### Calculated volume per atom, formation energy and density of states near the Fermi level of crystals that contain ruthenium

For each of 17 crystals that contain ruthenium, the table gives the volume per atom, formation energy and density of states near the Fermi level, computed with PBEsol using the unnamed code.

| crystal | volume per atom (Å³) | formation energy (eV/atom) | DOS within 0.2 eV of the Fermi level (states/eV per atom) |
|---|---|---|---|
| TaNb4Ru5 (C2/m) | 15.5 | -0.28 | 0.705 |
| NbRuSi2 (I-4m2) | 14.0 | -0.35 | 0.791 |
| Al3PtRu2 (Cmmm) | 13.4 | -0.86 | 0.271 |
| AlRuBi2O6 (P4/mmm) | 11.4 | -1.42 | 0.379 |
| BaRu2O6 (P-31m) | 14.5 | -1.52 | 0.563 |
| CoNiRuSi6 (Imm2) | 13.4 | -0.48 | 0.344 |
| Co3Ni2Ru (P3m1) | 11.0 | 0.09 | 1.136 |
| PtRu9 (P-6m2) | 13.5 | 0.00 | 0.852 |
| SrRuO3 (I4/mcm) | 11.9 | -1.87 | 0.544 |
| RuMoSi4 (P4/mmm) | 14.8 | -0.28 | 0.313 |
| PtRu3 (Pmmm) | 13.7 | 0.05 | 1.017 |
| RuMo3N4 (P-6m2) | 9.9 | -0.25 | 0.526 |
| Ba2RuSnO6 (P4/mmm) | 13.3 | -2.06 | 0.430 |
| AgPt2Ru (P3m1) | 15.0 | 0.17 | 1.137 |
| AlCu2Ru (Heusler) | 12.5 | -0.02 | 0.613 |
| NiRu (P3m1) | 12.1 | 0.13 | 1.302 |
| Al3NiRu2 (P4/mmm) | 12.8 | -0.67 | 0.588 |

On the whole, crystals with a higher formation energy also have a higher density of states near the Fermi level, though the rule is not strict. One pair that breaks the pattern is RuMoSi4 and BaRu2O6. Although RuMoSi4 has a higher formation energy (-0.28 eV/atom, compared with -1.52 eV/atom for BaRu2O6), its density of states near the Fermi level is lower (0.313 states/eV per atom, compared with 0.563 states/eV per atom). A further exception comes from Al3PtRu2 and Ba2RuSnO6. The formation energy of Al3PtRu2 is higher, -0.86 eV/atom compared with -2.06 eV/atom, but its density of states near the Fermi level of 0.271 states/eV per atom is lower than the 0.430 states/eV per atom found for Ba2RuSnO6. For density of states near the Fermi level, NiRu sits at the upper end of the table with 1.302 states/eV per atom and Al3PtRu2 at the lower end with 0.271 states/eV per atom. Those 4 crystals that contain aluminium come out at 0.463 states/eV per atom for the mean density of states near the Fermi level, and the remaining crystals at 0.743 states/eV per atom.